**Summary of surface energy, density of states near the Fermi level and work function for films with (100) faces**

For 8 films with (100) faces, the surface energy, density of states near the Fermi level and work function were calculated with PBEsol, using Quantum ESPRESSO. The results are given in the table below.

| crystal | crystal structure | film | surface energy (J/m²) | DOS within 0.2 eV of the Fermi level (states/eV per atom) | work function (eV) |
|---|---|---|---|---|---|
| RhO2(100) | rutile | 11.2 Å | 1.80 | 0.839 | 6.4 |
| Cu3Se2(100) | P-42_1m | 9.4 Å | 1.16 | 0.668 | 5.5 |
| VMoGe4(100) | P2_1/m | 12.6 Å | 1.98 | 0.731 | 4.8 |
| TiWO4(100) | Pmma | 7.9 Å | 1.06 | 0.242 | 4.5 |
| TiNbCu2(100) | P2/m | 4.8 Å | 2.35 | 1.369 | 4.1 |
| Hf3Ge2(100) | P4/mbm | 10.6 Å | 2.38 | 0.867 | 3.9 |
| Ti2N(100) | rutile | 12.3 Å | 3.12 | 0.874 | 3.3 |
| Sc3Pb(100) | I4/mmm | 4.3 Å | 1.20 | 2.094 | 3.3 |

The density of states near the Fermi level ranges from 0.242 states/eV per atom for TiWO4(100) to 2.094 states/eV per atom for Sc3Pb(100). In most cases, a higher density of states near the Fermi level goes together with a smaller work function. Comparing RhO2(100) with TiWO4(100) shows an exception. The density of states near the Fermi level of RhO2(100) is higher (0.839 states/eV per atom against 0.242 states/eV per atom), while its work function is larger (6.4 eV against 4.5 eV).